Table of band gaps for crystals that contain germanium

The 15 crystals that contain germanium in the table come with their band gaps. These are SCAN results from VASP. All calculations start from structures relaxed with PBE. Mean atomic masses were not calculated. They were taken from the formulas.

| crystal | band gap (eV) | mean atomic mass (u) |
|---|---|---|
| GeSnO2 (Imma) | 1.014 | 56 |
| Si6GeSn (R3m) | 0.449 | 45 |
| Si2Ge3Sn3 (Cm) | 0.000 | 79 |
| Ge3Se2S (P-3m1) | 0.000 | 68 |
| Ti3GeO8 (P2/m) | 1.965 | 29 |
| HfSiGeTe6 (P2) | 0.226 | 116 |
| MoSiGe (I4mm) | 0.000 | 66 |
| Si9Ge (R3m) | 0.795 | 33 |
| SiGe7Sn2 (R3m) | 0.000 | 77 |
| HfSi4GeN8 (I-4) | 2.706 | 34 |
| Ni2Ge (Pnma) | 0.000 | 63 |
| CoNiSiGe (P2_1/m) | 0.000 | 55 |
| GePb3 (P-4m2) | 0.000 | 174 |
| TiGe3O8 (Pmmm) | 1.611 | 33 |
| Zr3GeO8 (P2/m) | 2.720 | 40 |

In this table, the mean atomic mass tends to drop as the band gap rises. HfSiGeTe6 breaks the pattern when set beside MoSiGe. Its band gap is larger (0.226 eV against 0.000 eV). Its mean atomic mass, however, is higher (116 u against 66 u). The 4 crystals that contain oxygen have a mean band gap of 1.828 eV. The others average 0.380 eV.